We calculated the ionisation energy and minimum direct gap of 12 films with (010) faces with PBEsol. The calculations were run in GPAW 26.7.0. The results are in the table. The structures used here come from an earlier relaxation with r2SCAN.

```
crystal,crystal structure,film,ionisation energy (eV),minimum direct gap (eV)
Al2GaSb2As(010),Imm2,12.7 Å,4.7,0.7
GaIn2SbAs2(010),Imm2,12.9 Å,4.5,0.6
Al2InBi2As(010),Cm,4.5 Å,4.7,1.3
Al2GaAsP2(010),Imm2,5.9 Å,5.4,0.5
AlIn2As3(010),Imm2,18.9 Å,4.9,0.7
AlIn2Sb3(010),Imm2,20.3 Å,4.5,0.6
Al2Ga2AsP3(010),Cm,3.9 Å,5.7,2.2
Si3Sn(010),Fmm2,"19.3 Å, H-capped",4.3,0.4
AlGaInP3(010),Cm,5.9 Å,5.4,0.8
Al3SbPN(010),Cm,3.6 Å,5.4,2.0
PbSO3(010),P2_1/m,5.3 Å,5.9,3.3
Al3Ga2P5(010),Cm,7.7 Å,5.6,1.5
```

In the table, the ionisation energy ranges from 4.3 eV for Si3Sn(010) to 5.9 eV for PbSO3(010). So PbSO3(010) has the highest ionisation energy and Si3Sn(010) the lowest ionisation energy. In most cases, a larger minimum direct gap goes with a higher ionisation energy. There may be exceptions. The trend does not hold for Al2GaSb2As(010) and Al2GaAsP2(010). Al2GaSb2As(010) has a minimum direct gap of 0.7 eV and Al2GaAsP2(010) one of 0.5 eV. Still, the ionisation energy of Al2GaSb2As(010) is lower: 4.7 eV against 5.4 eV. The 5 crystals that contain phosphorus have a mean ionisation energy of 5.5 eV. For the rest, the mean is 4.8 eV.